Surface energy, density of states near the Fermi level and work function for a set of films with (010) faces

For 13 films with (010) faces, the table shows the surface energy, density of states near the Fermi level and work function. These were obtained from PBE calculations in VASP 6.6.1.

```
crystal,crystal structure,film,surface energy (J/m²),DOS within 0.2 eV of the Fermi level (states/eV per atom),work function (eV)
Si3Ge4Sn2C(010),Imm2,6.0 Å,0.85,0.403,4.8
Lu2Al2InAs(010),Amm2,4.2 Å,0.95,0.642,3.7
ZrTiGe2(010),Amm2,7.7 Å,1.49,0.792,3.7
Ni2Ge(010),Pnma,3.8 Å,1.51,1.154,4.7
VMoGe4(010),P2_1/m,6.9 Å,1.59,0.751,4.5
WMoSi2Ge2(010),Amm2,4.6 Å,1.80,0.698,4.4
Hf3CoPd2Ge3(010),Amm2,17.7 Å,1.94,0.533,3.7
CoNi2Pd(010),C2/m,3.9 Å,1.95,1.548,4.5
AlCo(010),C2/m,3.9 Å,1.96,0.978,4.5
Co2Si(010),Pnma,7.4 Å,2.32,0.933,4.8
VMoH(010),Cm,7.9 Å,2.58,0.632,4.0
NbW(010),Cmmm,15.9 Å,2.67,0.807,4.6
ZrTa3C4(010),P2_1/m,4.8 Å,3.41,0.666,3.9
```

The surface energy ranges from 0.85 J/m² for Si3Ge4Sn2C(010) to 3.41 J/m² for ZrTa3C4(010). Knowing the surface energy of a crystal here says little about its density of states near the Fermi level. If only the 6 crystals that contain germanium are counted, the mean surface energy is 1.53 J/m². The other crystals give a mean of 2.26 J/m².